### Defect formation energy and maximum shift of a host atom: results for fluorine interstitials

Here are the calculated defect formation energy and maximum shift of a host atom of 9 fluorine interstitials. Method: SevenNet-0, run in SevenNet.

\begin{tabular}{lrrrr}
\hline
crystal & crystal structure & defect & defect formation energy (eV) & max. shift of a host atom (Å) \\
\hline
GaInP2 & P-4m2 & F interstitial, cell of 33 atoms & -1.14 & 0.15 \\
Li16Nb2N8O & R-3 & F interstitial, cell of 28 atoms & -2.62 & 0.21 \\
Ga5SbAs4 & R3m & F interstitial, cell of 31 atoms & -1.88 & 0.31 \\
NaLi3S2 & Fd-3m & F interstitial, cell of 25 atoms & -2.40 & 0.44 \\
Mg3Sb2 & P-3m1 & F interstitial, cell of 31 atoms & -4.03 & 0.63 \\
ZrHfGe2O8 & I-4 & F interstitial, cell of 25 atoms & 1.46 & 0.64 \\
La2Ti2O7 & Cmc2\_1 & F interstitial, cell of 45 atoms & -1.52 & 0.82 \\
Al4BSbAs4 & Imm2 & F interstitial, cell of 31 atoms & -2.95 & 1.15 \\
Mg2ZnCdO4 & P4/mmm & F interstitial, cell of 33 atoms & -1.11 & 1.24 \\
\hline
\end{tabular}

Across the table, the maximum shift of a host atom ranges from 0.15 Å for the F interstitial in GaInP2 to 1.24 Å for the F interstitial in Mg2ZnCdO4. In this set, the maximum shift of a host atom does not follow the defect formation energy in any clear way.

All defects are neutral, and their energies refer to exchange of atoms with the pure elements.